## Table of band gap and mean nearest-neighbour distance for crystals of space group R3m

The data set covers 12 crystals of space group R3m. Their band gap and mean nearest-neighbour distance are computed values, from r2SCAN+D3(BJ) calculations run in GPAW.

```
crystal    band gap (eV)  mean nearest-neighbour distance (Å)
TiWS4                0.0                                2.413
AsP                  0.0                                2.415
TiSeS                0.2                                2.477
SiP                  0.5                                2.261
In2AsP               0.6                                2.566
InTe                 0.7                                2.805
AlBAs2               0.8                                2.177
Ga2TeS               1.0                                2.463
MoS2                 1.0                                2.400
Ga2CS                1.2                                2.076
Mg2AsI               1.3                                2.595
AlGa3As3P            1.6                                2.404
```

Across the set, mean nearest-neighbour distance ranges from 2.076 Å for Ga2CS to 2.805 Å for InTe. No consistent link between band gap and mean nearest-neighbour distance is apparent in these data.